# A worked example: maximum zone-centre phonon frequency without LO shift and band gap in crystals of space group P6_3/mmc

We calculated the maximum zone-centre phonon frequency without LO shift and band gap of 7 crystals of space group P6_3/mmc with PBE, running the calculations in Quantum ESPRESSO. The table gathers the results. As a rule, band gaps from PBE come out smaller than the measured ones.

| crystal | max. phonon at Γ, no LO shift (cm⁻¹) | band gap (eV) |
|---|---|---|
| WAs2 | 320.71 | 0.0 |
| SrGa2P2 | 303.14 | 0.3 |
| LiBeBi | 497.98 | 0.8 |
| LiGaC | 638.23 | 1.1 |
| GaN | 640.97 | 1.2 |
| YAgO2 | 621.93 | 2.5 |
| K2CO3 | 1358.63 | 3.3 |

For band gap, the table runs from 0.0 eV for WAs2 up to 3.3 eV for K2CO3. Sort the rows by maximum zone-centre phonon frequency without LO shift and the band gap mostly climbs along with it, so a higher maximum zone-centre phonon frequency without LO shift usually means a larger band gap. WAs2 and SrGa2P2 run against this tendency. WAs2 has the higher maximum zone-centre phonon frequency without LO shift of the two (320.71 cm⁻¹ and 303.14 cm⁻¹), while its band gap is smaller (0.0 eV and 0.3 eV).